## The density, formation energy and mean nearest-neighbour distance of crystals that contain indium, calculated

Calculated values of density, formation energy and mean nearest-neighbour distance follow for 10 crystals that contain indium. Method: PET-OMat-S. Program: UPET. Mean atomic mass is not a calculated result. It follows from the formula.

| crystal | structure | density (g/cm³) | mean atomic mass (u) | formation energy (eV/atom) | mean nearest-neighbour distance (Å) |
|---|---|---|---|---|---|
| InCuPtPb | F-43m | 12.262 | 145 | 0.0169 | 2.9448 |
| InCuAgPt | Pmmm | 12.088 | 120 | -0.1707 | 2.8074 |
| In3NiPd | P3m1 | 8.681 | 102 | -0.3032 | 2.7176 |
| BaTaInSi2 | Cmmm | 6.901 | 98 | -0.0246 | 2.7650 |
| YGaInN3 | C2/m | 6.849 | 53 | -0.4419 | 2.2091 |
| Y2In3BN6 | Cm | 5.718 | 51 | -0.4521 | 2.0030 |
| In8Sb3As4N | P3m1 | 5.450 | 100 | -0.0263 | 2.6404 |
| AlIn2Sb3 | C222_1 | 5.027 | 104 | -0.1179 | 2.7627 |
| GaIn2SbP2 | Imm2 | 4.878 | 81 | -0.2113 | 2.5036 |
| Al2InAs2P | Imm2 | 3.966 | 58 | -0.4092 | 2.4760 |

InCuPtPb has the highest formation energy in the table, at 0.0169 eV/atom, and Y2In3BN6 the lowest, at -0.4521 eV/atom. On the whole, the formation energy is higher where the mean nearest-neighbour distance is larger. InCuAgPt and In8Sb3As4N are an exception. The mean nearest-neighbour distance of InCuAgPt, 2.8074 Å, exceeds that of In8Sb3As4N, 2.6404 Å, yet the formation energy of InCuAgPt is lower: -0.1707 eV/atom against -0.0263 eV/atom. GaIn2SbP2 (2.5036 Å) and Al2InAs2P (2.4760 Å) are close in mean nearest-neighbour distance, yet their formation energy values, -0.2113 eV/atom and -0.4092 eV/atom, differ clearly.

Calculations of this kind do not show whether all of these crystals can be made. Some exist only on paper.